This entry covers 14 crystals that contain gallium. Their formation energies were calculated with PBE, using Quantum ESPRESSO 7.5. The column of mean atomic mass comes from the formula, not from the calculations.

```
crystal	structure	formation energy (eV/atom)	mean atomic mass (u)
Ga4InSb5	Imm2	-0.149	100.25
GaIn4SbAs4	I4mm	0.005	95.05
GaAuAsP	R3m	-0.068	93.15
GaIn2Sb2N	Imm2	0.105	92.81
Ga7Sb5As2	R3m	-0.191	89.05
Al3Ga2BiAs4	R3m	-0.305	72.91
GaBiO3	I4/mcm	-1.361	65.34
GaBiO3	C2/m	-1.326	65.34
Al5GaIn2As6N2	Cm	-0.362	56.99
ScGa6InN8	R-3m	-0.156	43.14
ScAlGaInN4	P1	-0.802	39.06
Al3Ga5N8	P3m1	-0.819	33.85
Sc3GaN4	P-43m	-1.272	32.58
Mg2Al2GaInO8	Pm	-2.407	29.65
```

Sorting by formation energy roughly sorts by mean atomic mass in the same direction. The match is not exact. ScAlGaInN4 and GaBiO3 (I4/mcm) do not fit the tendency. The formation energy is -0.802 eV/atom for ScAlGaInN4 and -1.361 eV/atom for GaBiO3 (I4/mcm). The mean atomic mass is 39.06 u for ScAlGaInN4 and 65.34 u for GaBiO3 (I4/mcm), so the mean atomic mass of ScAlGaInN4 is lower. One more exception comes from GaIn2Sb2N and Ga4InSb5. Although the formation energy of GaIn2Sb2N is higher at 0.105 eV/atom, compared with -0.149 eV/atom for Ga4InSb5, the mean atomic mass of GaIn2Sb2N is lower at 92.81 u, compared with 100.25 u for Ga4InSb5. GaIn2Sb2N has the highest formation energy in the table, at 0.105 eV/atom. Mg2Al2GaInO8 has the lowest, at -2.407 eV/atom. The mean formation energy is -1.698 eV/atom for the 3 crystals that contain oxygen. It is -0.365 eV/atom for the remaining ones.